The following table holds calculated mean nearest-neighbour distance and density for 8 crystals that contain silver. SIESTA 5.4.2 was used with AM05 for all of them.

\begin{tabular}{lrrr}
\hline
crystal & structure & mean nearest-neighbour distance (Å) & density (g/cm³) \\
\hline
TaAgPtRu & F-43m & 2.716 & 15.7 \\
InAg9BiSb & P3m1 & 2.945 & 10.3 \\
ZrAlAg & Imma & 2.796 & 7.0 \\
In2CuAgSe4 & I-4 & 2.512 & 5.6 \\
AgSbSe2 & P3m1 & 2.617 & 5.4 \\
In2CuAgSe2S2 & C2 & 2.417 & 5.3 \\
CuAg2TeS3Cl & Cm & 2.358 & 4.9 \\
In2CuAgS4 & I-4 & 2.383 & 4.8 \\
\hline
\end{tabular}

- The largest mean nearest-neighbour distance in the table belongs to InAg9BiSb, at 2.945 Å. The smallest belongs to CuAg2TeS3Cl, at 2.358 Å.
- Crystals with a higher density mostly have a larger mean nearest-neighbour distance as well.
- Not every pair follows the trend. For TaAgPtRu, the density is 15.7 g/cm³ and the mean nearest-neighbour distance is 2.716 Å. For InAg9BiSb, they are 10.3 g/cm³ and 2.945 Å. So TaAgPtRu has the higher density but the smaller mean nearest-neighbour distance.